# Calculated maximum zone-centre phonon frequency without LO shift, minimum optical phonon frequency and mean nearest-neighbour distance for crystals that contain lithium

None of the values in this table are measured. The maximum zone-centre phonon frequency without LO shift, minimum optical phonon frequency and mean nearest-neighbour distance of these 11 crystals that contain lithium come from optB86b-vdW calculations carried out in VASP.

```
crystal      structure  max. phonon at Γ, no LO shift (cm⁻¹)  min. optical phonon at Γ (cm⁻¹)  mean nearest-neighbour distance (Å)
LiPb             Fd-3m                                   213                             78.4                                 3.20
LiIn             Fd-3m                                   275                            127.6                                 2.97
LiIn2Pt        Heusler                                   298                            107.4                                 2.85
Li2Sn     antifluorite                                   276                            274.7                                 2.84
LiCd2Pt        Heusler                                   309                            124.0                                 2.82
LiMgHgPd         F-43m                                   341                            121.8                                 2.80
LiAl             Fd-3m                                   363                            268.9                                 2.75
LiMgAuPd         F-43m                                   362                            128.9                                 2.74
Li2CdIr          F-43m                                   372                            138.6                                 2.72
LiGa             Fd-3m                                   359                            167.1                                 2.69
Li2ZnIr          F-43m                                   427                            160.7                                 2.59
```

Of all the crystals listed, LiPb has the largest mean nearest-neighbour distance (3.20 Å) and Li2ZnIr the smallest (2.59 Å). Here mean nearest-neighbour distance and maximum zone-centre phonon frequency without LO shift tend to go in opposite directions: where the mean nearest-neighbour distance is larger, the maximum zone-centre phonon frequency without LO shift is mostly lower. A counterexample is LiAl, which has a larger mean nearest-neighbour distance than LiGa (2.75 Å against 2.69 Å) and still a maximum zone-centre phonon frequency without LO shift that is higher (363 cm⁻¹ against 359 cm⁻¹).